### Calculated mean nearest-neighbour distance, longitudinal speed of sound, elastic constant C11 and bulk modulus across crystals of space group P3m1

Calculations with PET-MAD-S 1.6 in UPET supply the mean nearest-neighbour distance, longitudinal speed of sound, elastic constant C11 and bulk modulus of the 14 crystals of space group P3m1 gathered in the following table.

```
crystal       mean nearest-neighbour distance (Å)  longitudinal speed of sound (km/s)  C11 (GPa)  bulk modulus (GPa)
Cd4Hg2Te3Se3                               2.7191                                 3.0      59.14                41.8
Ga5In3Sb8                                  2.6970                                 3.8      82.30                45.3
Mg3Te2Se                                   2.6862                                 4.0      62.34                38.7
In2SbP                                     2.6277                                 4.0      82.81                51.5
Al3Ga3Sb5As                                2.6090                                 4.4      98.13                53.6
Al2BiAs                                    2.5460                                 4.3      93.50                54.2
Al2In4As5P                                 2.5229                                 4.6     105.16                62.4
Zn2Cd2TeSe2S                               2.5063                                 3.8      76.91                51.8
Ga3In3AsP5                                 2.4364                                 5.0     122.54                68.6
Al3Ga3AsP5                                 2.3771                                 6.4     146.91                78.1
Hf3Al2WC2                                  2.3750                                 5.3     297.83               148.6
Nb2MoCN2                                   2.2080                                 8.0     503.38               271.1
Ta2Nb5VN8                                  1.9617                                 5.9     254.85               225.9
GaAlN2                                     1.9063                                 8.6     368.72               194.9
```

Across the table, the mean nearest-neighbour distance is largest for Cd4Hg2Te3Se3 (2.7191 Å) and smallest for GaAlN2 (1.9063 Å). As a rule, the bulk modulus tends to be lower where the mean nearest-neighbour distance is larger. One exception is Al2BiAs: its mean nearest-neighbour distance is larger than that of Zn2Cd2TeSe2S (2.5460 Å against 2.5063 Å), yet its bulk modulus, 54.2 GPa, is higher than that of Zn2Cd2TeSe2S, 51.8 GPa.